Computed values of density, band gap and volume per atom for crystals that contain yttrium

The table below lists the density, band gap and volume per atom of 9 crystals that contain yttrium, as I calculated them with PBEsol in VASP 6.6.1. The mean atomic mass in the table is not a calculated result. It follows from the formula.

\begin{tabular}{lrrrrr}
\hline
crystal & structure & mean atomic mass (u) & density (g/cm³) & band gap (eV) & volume per atom (Å³) \\
\hline
YCr6Ge6 & P6/mmm & 64.36 & 7.68 & 0.000 & 13.9 \\
NaYAsBr & P4/mmm & 66.68 & 4.53 & 0.000 & 24.4 \\
YNi & Pnma & 73.80 & 6.34 & 0.000 & 19.3 \\
LuYMg & C2 & 96.06 & 5.85 & 0.000 & 27.3 \\
Y2MgAlIr2 & Pmma & 102.26 & 9.15 & 0.000 & 18.6 \\
Cs6Y2ScAs3Se3 & P-62m & 98.79 & 3.97 & 0.000 & 41.3 \\
YIr3B2 & P6/mmm & 114.53 & 14.38 & 0.000 & 13.2 \\
Y4Ti3SnO14 & R-3m & 38.27 & 5.37 & 3.017 & 11.8 \\
YSc3B4O12 & R32 & 22.95 & 3.55 & 4.570 & 10.7 \\
\hline
\end{tabular}

Crystals with a larger volume per atom mostly have a smaller band gap. The volume per atom ranges from 10.7 Å³ for YSc3B4O12 to 41.3 Å³ for Cs6Y2ScAs3Se3.